# Lattice parameter b and shear modulus for a set of crystals of space group P2/m that contain nitrogen

The table below lists the lattice parameter b and shear modulus of 8 crystals of space group P2/m that contain nitrogen, all of which were calculated with PBEsol in GPAW 26.7.0.

```
crystal    b (Å)  shear modulus (GPa)
YScIn2N4    3.33                   99
LuScIn2N4   3.30                  105
ScAlIn2N4   3.17                  119
Y2ScAlN4    3.24                  120
YAl2InN4    3.14                  126
YSc2InN4    3.27                  127
YScAl2N4    3.12                  132
ScAl2InN4   3.06                  148
```

Of all the entries, YScIn2N4 shows the largest lattice parameter b, namely 3.33 Å, and ScAl2InN4 the smallest, namely 3.06 Å. On the whole, crystals with a higher shear modulus tend to have a smaller lattice parameter b, although the trend is not without exceptions.

This tendency does not hold everywhere. YSc2InN4 has a higher shear modulus than ScAlIn2N4 (127 GPa against 119 GPa), yet its lattice parameter b of 3.27 Å is larger than the 3.17 Å of ScAlIn2N4. For the rest of the table the mean lattice parameter b is 3.30 Å, whereas for the 5 crystals that contain aluminium it is 3.15 Å.